Calculations with WC in GPAW give the band gaps for the 10 crystals that contain oxygen in the table below. We did not relax the structures with the same method: that step had already been done with rev-vdW-DF2. The mean atomic mass is fixed by the composition, so it is given here without any calculation.

```
crystal,band gap (eV),mean atomic mass (u)
ZnPbO2 (P4/nmm),1.20,76
CuPbO2 (P4/nmm),0.00,76
RuBiO3 (P4mm),0.00,72
BiFeO3 (P4mm),0.00,63
GeSnO2 (P4/nmm),0.80,56
CdMoTeO6 (P-42_1m),2.76,48
WSiAs2O8 (Pm),1.91,41
SiAs2TeO8 (Pm),1.50,36
MoSiAs2O8 (Pm),1.45,33
As3H5O10 (P-1),3.15,22
```

- As a rule of thumb, a larger band gap goes with a lower mean atomic mass in this table, with some exceptions.
- CdMoTeO6 and MoSiAs2O8 go against this. Although CdMoTeO6 has the larger band gap of the two (2.76 eV and 1.45 eV), its mean atomic mass of 48 u is higher than the 33 u of MoSiAs2O8.
- If we take the 4 crystals that contain arsenic, their band gap averages 2.00 eV. For the rest of the table the average is 0.79 eV.